## Computed values of surface energy and mean nearest-neighbour distance: films with (110) faces that contain oxygen

This table contains calculated surface energy and mean nearest-neighbour distance for 8 films with (110) faces that contain oxygen. Method: SevenNet-l3i5. Program: SevenNet.

```
crystal         crystal structure    film  surface energy (J/m²)  mean nearest-neighbour distance (Å)
Li2O(110)            antifluorite   4.9 Å                  0.929                                1.965
Zn2CdO3(110)               Cmc2_1  10.1 Å                  0.802                                1.997
TiO2(110)                P4_2/mnm   6.4 Å                  0.279                                1.863
MgZnO2(110)                P4/mmm  10.7 Å                  0.683                                2.129
PbO2(110)                  rutile  10.6 Å                  0.705                                2.168
Ba2CaMoO6(110)              Fm-3m   5.9 Å                  0.769                                2.125
MgO(110)                rock salt  17.9 Å                  2.026                                2.090
LiInO2(110)              I4_1/amd   9.2 Å                  1.297                                2.020
```

In this set, the mean nearest-neighbour distance shows no clear dependence on the surface energy.